The refractive indices of crystals that contain chlorine

We calculate the refractive indices of 10 crystals that contain chlorine with PBE in VASP, and the following table reports the results. The crystal structures used here come from an earlier relaxation with PBEsol. Unlike the other columns, the mean atomic mass requires no calculation, since the formula determines it.

```
crystal    structure  long-wavelength refractive index  mean atomic mass (u)
PbClF         P4/nmm                             2.144                 87.22
LiCuBrCl        P3m1                             1.950                 46.46
Cs2BrCl       P4/mmm                             1.739                 95.29
CsCl       CsCl type                             1.709                 84.18
CsRbSnCl6      F-43m                             1.704                 61.09
Rb2SnCl6       Fm-3m                             1.702                 55.82
CaCl2           Pnnm                             1.676                 36.99
Na4Br3Cl       Pm-3m                             1.670                 45.89
Na2BrCl       P4/mmm                             1.642                 40.33
NaCl       rock salt                             1.587                 29.22
```

The table shows a general tendency for the mean atomic mass to rise as the refractive index rises. LiCuBrCl and CsCl depart from the trend. With a refractive index of 1.950, LiCuBrCl exceeds CsCl (1.709), yet the mean atomic mass of LiCuBrCl, 46.46 u, is lower than that of CsCl, 84.18 u. Consider CsCl and Rb2SnCl6. Their refractive index nearly coincides at 1.709 and 1.702, while the mean atomic mass takes the distinct values 84.18 u and 55.82 u. A mean refractive index of 1.633 characterizes the 3 crystals that contain sodium, compared with 1.803 for the others. PbClF shows the highest refractive index in the table (2.144), while NaCl shows the lowest (1.587).